I calculated the surface energy and mean nearest-neighbour distance of 21 films with (010) faces with PET-MAD-S 1.6+D3(BJ) in UPET. The results are in the table.

| crystal | crystal structure | film | surface energy (J/m²) | mean nearest-neighbour distance (Å) |
|---|---|---|---|---|
| ZnCd2Te3(010) | Imm2 | 6.7 Å | 0.44 | 2.687 |
| Cd2HgTe2Se(010) | Imm2 | 4.6 Å | 0.32 | 2.687 |
| Sb2Te2Se(010) | C2/m | 4.2 Å | 0.25 | 2.657 |
| Al2Ga3InSb6(010) | Cm | 19.7 Å | 0.73 | 2.657 |
| Sr3P4(010) | Fdd2 | 8.6 Å | 0.73 | 2.580 |
| Cd4SeS3(010) | Cm | 6.4 Å | 0.54 | 2.493 |
| Al5SbAs3P(010) | Imm2 | 4.1 Å | 0.77 | 2.392 |
| Zn3TeSeS(010) | Cm | 6.1 Å | 0.58 | 2.357 |
| Zn4TeSeS2(010) | Cm | 8.1 Å | 0.55 | 2.336 |
| AlGa5P6(010) | Cm | 17.3 Å | 1.03 | 2.335 |
| Al2In2BAs5(010) | Cm | 7.9 Å | 0.75 | 2.323 |
| Al2GaBSb2As2(010) | Cm | 8.0 Å | 0.81 | 2.311 |
| CaF2(010) | Pnma | 3.6 Å | 0.60 | 2.229 |
| Sc2InN3(010) | Immm | 9.1 Å | 1.51 | 2.220 |
| CoP2(010) | P2_1/c | 8.3 Å | 2.01 | 2.158 |
| Ba2LaNbO6(010) | C2/m | 9.2 Å | 1.43 | 2.150 |
| Sc3AlInN5(010) | Cm | 6.7 Å | 1.55 | 2.128 |
| ZrHfO4(010) | P2_1/m | 3.4 Å | 1.35 | 1.966 |
| LaNbO4(010) | C2/c | 17.1 Å | 1.18 | 1.957 |
| ZnGeN2(010) | Pna2_1 | 6.5 Å | 2.06 | 1.836 |
| CaC2(010) | C2/c | 8.2 Å | 1.07 | 1.668 |

Crystals with a larger mean nearest-neighbour distance mostly have a lower surface energy, though not without exceptions. CoP2(010) and CaC2(010) go against this. The mean nearest-neighbour distance of CoP2(010) is larger (2.158 Å against 1.668 Å), but its surface energy is higher (2.01 J/m² against 1.07 J/m²). The same kind of exception occurs for Al5SbAs3P(010) and CaF2(010). Although Al5SbAs3P(010) has the larger mean nearest-neighbour distance of the two (2.392 Å against 2.229 Å), its surface energy is higher: 0.77 J/m² against 0.60 J/m².